Minimum direct gap and electron affinity for films with (010) faces

These are my PBE+D4 results from CP2K 2026.2 for 9 films with (010) faces, listing the minimum direct gap and electron affinity of each. The crystal structures come from a prior PBEsol relaxation.

| crystal | crystal structure | film | minimum direct gap (eV) | electron affinity (eV) |
|---|---|---|---|---|
| CsCNO(010) | Pnma | 9.6 Å | 4.512 | 1.0 |
| KLaC2O6(010) | Cm | 5.2 Å | 4.183 | 2.1 |
| LaSi(010) | Pnma | 4.0 Å | 0.311 | 2.3 |
| Cs2BrClO6(010) | Cm | 12.8 Å | 4.101 | 2.4 |
| Si2N2O(010) | Cmc2_1 | 11.0 Å | 3.245 | 3.5 |
| Al2InAs2P(010) | Cm | 4.1 Å | 2.007 | 3.6 |
| AlGa3Sb4(010) | Cm | 4.3 Å | 1.352 | 3.8 |
| Al2In3As4N(010) | R3m | 8.1 Å | 0.812 | 4.4 |
| Au2S3(010) | Fdd2 | 10.6 Å | 0.373 | 4.9 |

I get the largest minimum direct gap for CsCNO(010), 4.512 eV, and the smallest minimum direct gap for LaSi(010), 0.311 eV. I see a tendency for a larger electron affinity to come with a smaller minimum direct gap, with a few entries that don't follow it.

One case that doesn't fit is Al2InAs2P(010) compared with LaSi(010). The electron affinity of Al2InAs2P(010) is 3.6 eV and that of LaSi(010) is 2.3 eV, but the minimum direct gap of Al2InAs2P(010) (2.007 eV) is larger than the 0.311 eV of LaSi(010). The 4 crystals that contain oxygen have a mean minimum direct gap of 4.010 eV, the others one of 0.971 eV.